Table contents: effective electron mass, effective hole mass and minimum direct gap of 15 crystals that contain germanium, from r2SCAN calculations performed with VASP. Geometries were taken from a preceding PBE relaxation. Mean atomic mass is determined by the formula and was not computed.

| crystal | electron mass (mₑ) | hole mass (mₑ) | minimum direct gap (eV) | mean atomic mass (u) |
|---|---|---|---|---|
| GePb4Te2Se3 (Cm) | 0.236 | 0.229 | 0.670 | 139.4 |
| Ge3PbSe3S (R3m) | 0.295 | 0.180 | 0.568 | 86.8 |
| Lu2Ge2O5 (P-3m1) | 0.439 | 1.597 | 1.261 | 63.9 |
| Ge2SnS3 (Cm) | 0.544 | 0.454 | 1.278 | 60.0 |
| Hf2GeSnO8 (Cmm2) | 0.422 | 1.833 | 2.854 | 56.4 |
| In2GeSnO7 (Cm) | 0.240 | 2.093 | 2.204 | 48.5 |
| SiGe7Sn2C10 (C2) | 0.342 | 0.351 | 1.720 | 44.7 |
| BaMoGeO6 (P312) | 0.843 | 2.721 | 1.994 | 44.7 |
| HfTi2Ge3O9 (P4mm) | 0.656 | 0.803 | 2.732 | 42.4 |
| ZrHfSiGeO8 (I-4m2) | 1.671 | 2.774 | 5.316 | 41.5 |
| ZrHfSiGeO8 (I-4) | 1.792 | 1.562 | 4.754 | 41.5 |
| SiGeSn2O8 (Pmmm) | 0.235 | 1.554 | 1.746 | 38.8 |
| SiGeSn2O8 (Immm) | 0.232 | 1.429 | 1.811 | 38.8 |
| MgGeO2 (C2/m) | 0.724 | 1.418 | 3.004 | 32.2 |
| Ge2CO6 (C2) | 0.523 | 3.617 | 4.059 | 28.1 |

The data show a general trend of effective hole mass rising with minimum direct gap. For HfTi2Ge3O9 and Lu2Ge2O5 the trend does not hold: HfTi2Ge3O9 has the larger minimum direct gap (2.732 eV, 1.261 eV for Lu2Ge2O5), and its effective hole mass of 0.803 mₑ is smaller than the 1.597 mₑ of Lu2Ge2O5. Mean effective hole mass: 1.946 mₑ for the 11 crystals that contain oxygen, 0.303 mₑ for the rest.